For 9 crystals that contain oxygen, we calculated the Debye temperature and Young's modulus with SOGGA, using VASP. The results are collected in the table.

| crystal | structure | elastic Debye temperature (K) | Young's modulus (GPa) |
|---|---|---|---|
| LaLuO3 | P-6m2 | 315.1 | 106.3 |
| W2S5O | I4/mmm | 353.1 | 119.2 |
| LaScO3 | P-6m2 | 381.2 | 102.7 |
| Y3AlO6 | R3 | 528.0 | 183.5 |
| Hf2SiGeO8 | I-4m2 | 552.8 | 262.4 |
| ZrHfSiGeO8 | I-4m2 | 588.0 | 252.0 |
| Zr2SiGeO8 | I-4m2 | 634.9 | 241.8 |
| TeSeO6 | R-3 | 654.2 | 259.3 |
| YAl3O6 | R3 | 754.2 | 273.9 |

On the whole, the Debye temperature rises with the Young's modulus: where the Young's modulus is higher, the Debye temperature is mostly higher too. Not every pair fits. Take Hf2SiGeO8 (Young's modulus 262.4 GPa, Debye temperature 552.8 K) and Zr2SiGeO8 (Young's modulus 241.8 GPa, Debye temperature 634.9 K): Hf2SiGeO8 has the higher Young's modulus, yet its Debye temperature is lower. The Young's modulus ranges from 102.7 GPa for LaScO3 to 273.9 GPa for YAl3O6.